Change in volume per atom and distance to the site's neighbours of oxygen-doped crystals that contain nitrogen

For 10 oxygen-doped crystals that contain nitrogen, change in volume per atom and distance to the site's neighbours were calculated with r2SCAN using the unnamed code. The results are given below.

| crystal | crystal structure | defect | change in volume (%) | mean distance to neighbours (Å) |
|---|---|---|---|---|
| Ga5InN6 | P3m1 | O-doped, cell of 36 atoms | 1.02 | 2.05 |
| Zr4HfTiN6 | Cm | O-doped, cell of 36 atoms | 0.08 | 2.32 |
| ScInN2 | Pmn2_1 | O-doped, cell of 32 atoms | 0.68 | 2.17 |
| Sc3AlInN5 | Cm | O-doped, cell of 30 atoms | -0.17 | 2.29 |
| YN | P6_3/mmc | O-doped, cell of 48 atoms | -0.31 | 2.40 |
| ScGa5N6 | R3 | O-doped, cell of 24 atoms | 1.80 | 2.04 |
| Si5GeN8 | Pm | O-doped, cell of 28 atoms | 1.92 | 1.86 |
| Zr6CN3 | R3 | O-doped, cell of 30 atoms | -0.06 | 2.32 |
| Zn3N2 | Ia-3 | O-doped, cell of 40 atoms | 1.01 | 2.21 |
| YSc2In2N5 | Imm2 | O-doped, cell of 30 atoms | 0.10 | 2.36 |

Distance to the site's neighbours ranges from 1.86 Å for O-doped Si5GeN8 to 2.40 Å for O-doped YN. On the whole, distance to the site's neighbours decreases as change in volume per atom increases. Entries with a larger change in volume per atom mostly show a smaller distance to the site's neighbours. O-doped YSc2In2N5 and O-doped Sc3AlInN5 deviate from this tendency. O-doped YSc2In2N5 has the larger change in volume per atom of the two (0.10 % against -0.17 %), yet its distance to the site's neighbours is larger than that of O-doped Sc3AlInN5 (2.36 Å against 2.29 Å).